Data set of volume per atom and bulk modulus for crystals that contain zirconium

Here you will find calculated values of the volume per atom and bulk modulus for 10 crystals that contain zirconium. The calculations were done with SevenNet-l3i5+D3(BJ) in SevenNet.

| crystal | structure | volume per atom (Å³) | bulk modulus (GPa) |
|---|---|---|---|
| ZrHfO4 | Pmmn | 11.267 | 177 |
| ZrO2 | P4_2/nmc | 11.482 | 171 |
| Zr2SiGeO8 | I-4m2 | 11.588 | 207 |
| ZrHf3O8 | P1 | 11.605 | 175 |
| ZrHfGe2O8 | I-4m2 | 11.836 | 205 |
| Ba2ZrPbO6 | I4/m | 15.567 | 135 |
| Ba2ZrPbO6 | P4/mmm | 15.625 | 132 |
| Zr2HfSe6 | C2/m | 24.662 | 38 |
| ZrSe2 | CdI2 type | 24.733 | 38 |
| ZrHfI4Cl4 | P2 | 34.077 | 10 |

Of all crystals in the table, Zr2SiGeO8 has the highest bulk modulus (207 GPa) and ZrHfI4Cl4 the lowest (10 GPa). In most cases, a crystal whose bulk modulus is higher has a volume per atom that is smaller, although there are exceptions. Compare ZrHfGe2O8 with ZrO2. Although ZrHfGe2O8 has the higher bulk modulus (205 GPa, against 171 GPa for ZrO2), its volume per atom of 11.836 Å³ is larger than the 11.482 Å³ of ZrO2. A further exception is Zr2SiGeO8 compared with ZrHfO4: Zr2SiGeO8 has the higher bulk modulus (207 GPa against 177 GPa), yet its volume per atom of 11.588 Å³ is larger than the 11.267 Å³ found for ZrHfO4. Among the crystals, 7 contain oxygen. Their mean bulk modulus is 172 GPa, compared with 29 GPa for the others.